### Table of gap between filled and empty levels and maximum shift of a host atom for vanadium vacancies

The table below lists the gap between filled and empty levels and maximum shift of a host atom of 10 vanadium vacancies. I calculated all values with PBEsol in VASP 6.6.1.

| crystal | crystal structure | defect | gap between filled and empty levels (eV) | max. shift of a host atom (Å) |
|---|---|---|---|---|
| TaVO5 | P4/nmm | V vacancy, cell of 27 atoms | 0.00 | 0.33 |
| RbVBr3 | P6_3/mmc | V vacancy, cell of 29 atoms | 0.24 | 0.43 |
| BiVO4 | I4_1/a | V vacancy, cell of 23 atoms | 0.00 | 0.70 |
| V3Ga3N8 | Pm | V vacancy (site 1 of 3), cell of 27 atoms | 0.00 | 1.16 |
| VPO5 | C2/m | V vacancy, cell of 27 atoms | 0.15 | 1.44 |
| VCu3S4 | I-42m | V vacancy, cell of 31 atoms | 0.00 | 0.20 |
| Li3VO4 | Pmn2_1 | V vacancy, cell of 31 atoms | 0.85 | 1.60 |
| VCoNiSi3 | R3m | V vacancy, cell of 23 atoms | 0.00 | 0.13 |
| LiMgVO4 | Cmcm | V vacancy, cell of 27 atoms | 0.14 | 0.41 |
| YVO4 | I4_1/amd | V vacancy, cell of 35 atoms | 0.75 | 1.75 |

As a tendency, the gap between filled and empty levels and the maximum shift of a host atom rise together in this table. The V vacancy in LiMgVO4 and the V vacancy in V3Ga3N8 go against this: with 0.14 eV against 0.00 eV, the V vacancy in LiMgVO4 has the larger gap between filled and empty levels, while its maximum shift of a host atom (0.41 Å) is smaller than that of the V vacancy in V3Ga3N8 (1.16 Å).